We compute the change in volume per atom and distance to the site's neighbours of 18 point defects in crystals that contain tantalum with PET-OMAD-S, using UPET, and collect the results in the table.

```
crystal	crystal structure	defect	change in volume (%)	mean distance to neighbours (Å)
BaTa2O6	Pbam	8.33% Cl	9.20	2.568
TaNbB2	Amm2	25% Cl	8.40	2.392
TaNb2N3	Pmn2_1	16.7% S	7.16	2.377
Ta2Mo2CN3	P3m1	12.5% Bi	3.62	2.385
TiTa2NbC4	P2/m	25% Hf	1.38	2.232
Ta2Ag2Te3S3	Amm2	11.1% As	0.77	2.684
TiTaCo6	P4/mmm	Hf-doped, cell of 32 atoms	0.70	2.564
Ta2C	CdI2 type	B-doped, cell of 27 atoms	0.70	2.213
Ti3Ta3Si2C4	P3m1	Hf-doped, cell of 48 atoms	0.51	2.252
TaMoN	P4/nmm	C-doped, cell of 24 atoms	0.40	2.174
ScTaPd6	P4/mmm	Zr-doped, cell of 32 atoms	0.27	2.803
Ta2Nb3N5	P-6m2	6.67% O	0.12	2.242
Ta2AsP	Imm2	5.56% Nb	0.06	2.566
TaWSi4	Cmmm	Ti-doped, cell of 36 atoms	-0.34	2.622
HfTaC2	R-3m	14.3% W	-0.54	2.225
TaNbC	P2/m	O-doped, cell of 24 atoms	-0.56	2.205
Ta2NbAl9	Fmmm	W-doped, cell of 36 atoms	-0.69	2.797
BaTaO3	cubic perovskite	Ca-doped, cell of 40 atoms	-0.82	2.832
```

Sorting by the change in volume per atom leaves the distance to the site's neighbours without any clear pattern. Averaged over the 6 crystals that contain carbon, the distance to the site's neighbours comes to 2.252 Å, against 2.552 Å for the rest. The distance to the site's neighbours ranges from 2.174 Å for C-doped TaMoN to 2.832 Å for Ca-doped BaTaO3.